# Band gaps for a set of crystals of three elements

The table lists 13 crystals of three elements together with their band gaps, calculated with PBE+D3(BJ) in CP2K 2026.2. The crystal structures had previously been relaxed with LDA. The mean atomic mass given in the table is not a result of the calculations but follows directly from the chemical formula.

| crystal | structure | band gap (eV) | mean atomic mass (u) |
|---|---|---|---|
| MgZn3O4 | Cm | 1.4 | 36 |
| LiSi2N3 | Cmc2_1 | 5.4 | 18 |
| SiCO4 | Cmmm | 2.2 | 17 |
| GeSn2C | R3m | 0.0 | 81 |
| GaInSb2 | R3m | 0.0 | 107 |
| MgZn2O3 | C2/m | 1.6 | 34 |
| Li2CuO2 | Imm2 | 0.0 | 22 |
| Mg2PbO4 | spinel | 1.0 | 46 |
| Ga3AlAs4 | Pm | 0.7 | 67 |
| GaAgO2 | P3m1 | 0.0 | 52 |
| Cd2PbO4 | spinel | 0.0 | 71 |
| Hg3TeS2 | P3m1 | 0.0 | 132 |
| Al2CdS4 | spinel | 2.6 | 42 |

Crystals with a larger band gap tend to have a lower mean atomic mass. Of Mg2PbO4 and Li2CuO2, it is Mg2PbO4 that has the larger band gap (1.0 eV, against 0.0 eV for Li2CuO2). Its mean atomic mass, however, is higher: 46 u against 22 u.